## Computed Drude plasma energy, mean nearest-neighbour distance and product of resistivity and mean free path of crystals of four elements

The table lists the Drude plasma energy, mean nearest-neighbour distance and product of resistivity and mean free path of 18 crystals of four elements. All values were calculated with r2SCAN in the unnamed plane-wave code.

```
crystal    structure  Drude plasma energy (eV)  mean nearest-neighbour distance (Å)  resistivity × mean free path (×10⁻¹⁶ Ω m²)
TiWCN         P4/mmm                       8.4                                2.139                                       5.655
HfTaCN        P4/mmm                       8.1                                2.242                                       7.382
TaNbCN           R3m                       7.0                                2.187                                       8.871
ZrTiNbN3        Imm2                       7.0                                2.173                                       7.678
TiTaWC3         Imm2                       6.6                                2.175                                       8.254
HfTiSi3Ge         C2                       5.5                                2.606                                      12.597
ZrTiVN3         Imm2                       5.3                                2.106                                       8.145
TiTaSiC3        Imm2                       5.3                                2.076                                      12.335
Al3NiIrRu       P3m1                       4.6                                2.524                                      14.361
RuMoSiC         P3m1                       4.6                                2.235                                       9.199
VWMoC           P3m1                       4.3                                2.327                                       9.206
AlNiWMo        F-43m                       4.3                                2.640                                       9.964
Hf2VCN2         P3m1                       4.1                                2.172                                      13.188
TaNb2MoC2       P3m1                       4.1                                2.167                                      16.359
AlAsPN          Pmm2                       3.9                                2.083                                      22.913
Ta2VCN2           Pm                       3.5                                2.059                                      18.755
Ta2WCN2           Pm                       3.3                                2.076                                      31.949
WMoSi2Ge2       Amm2                       2.3                                2.621                                      55.024
```

At the two ends of the range of Drude plasma energy stood TiWCN with 8.4 eV and WMoSi2Ge2 with 2.3 eV. Where the product of resistivity and mean free path was larger, the Drude plasma energy was mostly lower. HfTiSi3Ge and RuMoSiC did not fit this. The product of resistivity and mean free path of HfTiSi3Ge was larger (12.597 ×10⁻¹⁶ Ω m² against 9.199 ×10⁻¹⁶ Ω m²), but its Drude plasma energy, 5.5 eV, was higher than the 4.6 eV of RuMoSiC. TaNbCN compared with ZrTiVN3 is an exception too. Although the product of resistivity and mean free path of TaNbCN is larger (8.871 ×10⁻¹⁶ Ω m² against 8.145 ×10⁻¹⁶ Ω m²), its Drude plasma energy is higher: 7.0 eV against 5.3 eV. Of the crystals in the table, 6 contain titanium. Their mean Drude plasma energy was 6.3 eV, against 4.5 eV for the others.